Crystals of space group P3m1: band gaps

The following table collects the calculated band gaps of 9 crystals of space group P3m1. The calculations were carried out in FLEUR at the PBE level. The structures used here are those obtained earlier by relaxation with PBEsol. Mean atomic masses are included for reference. They are fixed by the formula and are not calculated quantities.

```
crystal     mean atomic mass (u)  band gap (eV)
Ir3Ru4                    140.13            0.0
Ga3AsP2                    57.67            1.2
B3SbAs2                    50.67            0.7
Al5GaN6                    24.06            3.5
In3Sb2As                  110.48            0.0
WMoN2                      76.95            0.0
Co2Ni2GePb                 85.85            0.0
Ga3AlN4                    36.52            2.4
AlIn2P3                    58.26            1.3
```

Crystals with a higher mean atomic mass tend to have a smaller band gap. The tendency does not hold for AlIn2P3 and B3SbAs2. With a mean atomic mass of 58.26 u, AlIn2P3 exceeds B3SbAs2 (50.67 u), but the band gap of AlIn2P3, 1.3 eV, is larger than that of B3SbAs2, 0.7 eV. A mean band gap of 2.4 eV is found for the 3 crystals that contain aluminium, and one of 0.3 eV for the rest.

It is common for PBE to give band gaps smaller than those measured.